For 15 crystals that contain cobalt, degree of spin polarisation near the Fermi level and volume per atom were calculated with WC using GPAW. The results are tabulated below.

| crystal | degree of spin polarisation (%) | volume per atom (Å³) |
|---|---|---|
| CoPb (CsCl type) | 23 | 17.1 |
| CoSn (CsCl type) | 63 | 15.0 |
| CoAg (P4/mmm) | 76 | 13.8 |
| CoAg (CsCl type) | 73 | 13.8 |
| CoPt (CsCl type) | 82 | 13.2 |
| NbCo2Pt (P4/mmm) | 33 | 13.0 |
| CoRu (CsCl type) | 50 | 12.1 |
| CoGe (CsCl type) | 46 | 12.1 |
| AlCo (R-3m) | 23 | 12.1 |
| NbCo2Ni (P4/mmm) | 51 | 11.8 |
| FeCo (CsCl type) | 61 | 11.1 |
| CoCu2 (CdI2 type) | 54 | 11.1 |
| GaCo3N (Pm-3m) | 22 | 10.2 |
| ZnCo3C (Pm-3m) | 53 | 10.1 |
| CoH (rock salt) | 55 | 6.2 |

CoPb has the largest volume per atom in the table, 17.1 Å³. The smallest volume per atom, 6.2 Å³, belongs to CoH. The degree of spin polarisation near the Fermi level and the volume per atom show no clear relation in this table. For CoCu2 and CoH, the degree of spin polarisation near the Fermi level is nearly equal (54 %, 55 %), whereas the volume per atom is clearly not (11.1 Å³, 6.2 Å³). Along CoGe 12.1 Å³, CoSn 15.0 Å³, CoPb 17.1 Å³, where only one element changes down its group, the volume per atom rises at each step.